### Numerical results for crystals that contain sulfur: band gap and volume per atom

Listed below are 10 crystals that contain sulfur with their band gap and volume per atom, calculated in ABINIT at the WC level.

| crystal | structure | band gap (eV) | volume per atom (Å³) |
|---|---|---|---|
| KLiS | P4/nmm | 3.12 | 21.18 |
| RbScS2 | R-3m | 1.63 | 23.53 |
| LiScS2 | R-3m | 1.35 | 17.34 |
| ZrS2 | P4_2/nmc | 0.72 | 20.07 |
| PbS | rock salt | 0.20 | 25.76 |
| SnS | rock salt | 0.00 | 23.76 |
| ZnHg3TeSe2S | Pm | 0.00 | 27.74 |
| Nb3Au2TeS6 | P-62m | 0.00 | 18.71 |
| Nb3Ag2TeS6 | Amm2 | 0.00 | 19.03 |
| GeS | rock salt | 0.00 | 19.13 |

The volume per atom ranges from 17.34 Å³ for LiScS2 to 27.74 Å³ for ZnHg3TeSe2S. In this set, the band gap does not follow the volume per atom in any clear way. Along GeS 19.13 Å³, SnS 23.76 Å³, PbS 25.76 Å³, only one element changes, each time to the next heavier member of its group, and the volume per atom grows with every step. For RbScS2 and SnS, the volume per atom nearly coincides (23.53 Å³, 23.76 Å³), while the band gap separates them (1.63 eV, 0.00 eV). With WC, calculated band gaps tend to fall short of measured ones.